# Calculated values for films with (110) faces: work function and density of states near the Fermi level

Each of the 6 films with (110) faces in the table has been treated with PBEsol in GPAW with local orbitals, and the work function and density of states near the Fermi level given there are the results of these calculations. The crystal structures had been relaxed beforehand with r2SCAN.

| crystal | crystal structure | film | work function (eV) | DOS within 0.2 eV of the Fermi level (states/eV per atom) |
|---|---|---|---|---|
| TaO2(110) | I4_1/amd | 5.7 Å | 4.0 | 0.376 |
| LiMgPdSn(110) | F-43m | 6.8 Å | 3.9 | 0.401 |
| GaSnTe2(110) | P4/mmm | 9.1 Å | 4.7 | 0.402 |
| MnPt(110) | P4/mmm | 10.1 Å | 4.7 | 0.599 |
| ScS(110) | rock salt | 7.3 Å | 3.2 | 0.626 |
| TiAu4(110) | I4/m | 4.6 Å | 4.5 | 0.881 |

Within this set, TiAu4(110) shows the highest density of states near the Fermi level and TaO2(110) the lowest. No clear relation between work function and density of states near the Fermi level emerges from this table.